## Static permittivity, maximum zone-centre phonon frequency without LO shift and electronic permittivity of crystals that contain oxygen

The table contains 10 crystals that contain oxygen together with their static permittivity, maximum zone-centre phonon frequency without LO shift and electronic permittivity, which were calculated with PBEsol in VASP.

```
crystal   structure  static relative permittivity  max. phonon at Γ, no LO shift (cm⁻¹)  electronic relative permittivity
La4TeSO4       Cmmm                            41                                534.94                              6.39
Ba2ZrO4      I4/mmm                            36                                531.40                              4.57
Ba2GeO4      I4/mmm                            26                                518.12                              4.55
Sc2O3          C2/m                            20                                664.64                              4.69
HfO2           Pbca                            18                                791.49                              4.91
LuTaO4     I4_1/amd                            16                                936.79                              3.99
YAlO3           R3m                            12                                673.81                              3.86
MgAgBO3    P6_3/mmc                            10                               1220.70                              4.08
MgSiO3          R-3                             9                                776.05                              3.16
NaBrO3          R3m                             8                                772.12                              3.09
```

The highest maximum zone-centre phonon frequency without LO shift in the table was found for MgAgBO3, at 1220.70 cm⁻¹, while the lowest maximum zone-centre phonon frequency without LO shift was that of Ba2GeO4, at 518.12 cm⁻¹. I found that a higher static permittivity usually went together with a lower maximum zone-centre phonon frequency without LO shift. This did not hold for LuTaO4 and NaBrO3. The static permittivity of LuTaO4 was higher, 16 against 8, yet its maximum zone-centre phonon frequency without LO shift was higher, 936.79 cm⁻¹ against 772.12 cm⁻¹.